This table contains 14 crystals that contain indium with their elastic constant C44 and Debye temperature, calculated with PET-OMat-S in UPET 0.3.1.

| crystal | structure | C44 (GPa) | elastic Debye temperature (K) |
|---|---|---|---|
| AlInCoCu | P4mm | 58.83 | 343.32 |
| GaInAs2 | P3m1 | 24.56 | 259.51 |
| In5As2P3 | I-4m2 | 38.31 | 266.42 |
| NaGdInHg | P4/nmm | 27.01 | 171.90 |
| AlIn4P2N3 | R3m | 33.54 | 309.99 |
| In4SbP2N | P-4m2 | 32.11 | 242.19 |
| ScIn2N3 | P-3m1 | 81.37 | 527.88 |
| In8Sb3As4N | P3m1 | 17.41 | 166.38 |
| InCu2Sb | P-6m2 | 41.09 | 244.73 |
| InNiAuSn | P3m1 | 38.57 | 208.03 |
| InBO3 | R-3c | 61.62 | 545.11 |
| In5Sb3As2 | R3m | 15.91 | 191.30 |
| TiIn3O6 | R3 | 50.70 | 416.66 |
| ScInCu | P6_3/mmc | 34.73 | 300.78 |

Of all entries, InBO3 has the highest Debye temperature, at 545.11 K, and In8Sb3As4N the lowest, at 166.38 K. A higher Debye temperature mostly goes with a higher elastic constant C44. One exception: Debye temperature is 309.99 K for AlIn4P2N3 and 244.73 K for InCu2Sb, while elastic constant C44 is 33.54 GPa for AlIn4P2N3 and 41.09 GPa for InCu2Sb, so the elastic constant C44 of AlIn4P2N3 is lower despite its higher Debye temperature. The 4 crystals that contain antimony have a mean Debye temperature of 211.15 K. For the others, the mean is 334.96 K.